For 13 films with (110) faces, the surface energy and mean nearest-neighbour distance have been calculated with PET-OMat-S, using UPET. The results are collected in the table below.

```
crystal	crystal structure	film	surface energy (J/m²)	mean nearest-neighbour distance (Å)
Ti2Cd(110)	I4/mmm	6.1 Å	1.531	2.832
CaMgGe(110)	half-Heusler	4.8 Å	0.600	2.802
LuSe(110)	rock salt	7.8 Å	0.597	2.794
ScInCu2(110)	Heusler	6.8 Å	1.260	2.733
WMoSi2Ge2(110)	C2/m	12.2 Å	1.693	2.606
LiGa2Ir(110)	Heusler	8.5 Å	0.875	2.579
InP(110)	zinc blende	16.9 Å	0.579	2.564
W2MoSi6(110)	I4/mmm	6.8 Å	2.058	2.559
NbAlNi2(110)	Heusler	6.3 Å	1.904	2.517
MnCoNiPd(110)	Pmm2	6.4 Å	1.625	2.475
ScVSi4(110)	F222	6.2 Å	1.688	2.474
V2MnFe(110)	P4/mmm	8.0 Å	2.665	2.401
Co2Pd(110)	I4/mmm	3.7 Å	1.940	2.366
```

A higher surface energy is, for the most part, accompanied by a smaller mean nearest-neighbour distance. This does not hold for Ti2Cd(110) and InP(110). The surface energy is 1.531 J/m² for Ti2Cd(110) and 0.579 J/m² for InP(110), while the mean nearest-neighbour distance is 2.832 Å and 2.564 Å, so the mean nearest-neighbour distance of Ti2Cd(110) is larger.